Elastic constant C44 and lattice parameter a for a set of crystals of space group P6_3mc that contain phosphorus

Listed below are the elastic constant C44 and lattice parameter a of 8 crystals of space group P6_3mc that contain phosphorus, as calculated with PET-MAD-S 1.6 in UPET.

| crystal | C44 (GPa) | a (Å) |
|---|---|---|
| ScVSbP | 98 | 3.634 |
| Al5PC3 | 67 | 3.431 |
| NaSnP | 24 | 3.891 |
| KSnP | 19 | 4.010 |
| NaCdP | 7 | 4.353 |
| NaZnP | 7 | 4.014 |
| LiAlPI | 4 | 4.268 |
| NaHgP | 4 | 4.358 |

Sorting by lattice parameter a brings out a trend: the elastic constant C44 is mostly lower where the lattice parameter a is larger, even if not in every case. Not every pair follows this. ScVSbP has a larger lattice parameter a than Al5PC3, 3.634 Å against 3.431 Å, yet its elastic constant C44 is higher: 98 GPa against 67 GPa. A mean lattice parameter a of 4.154 Å is found for the 4 crystals that contain sodium, and one of 3.836 Å for all others.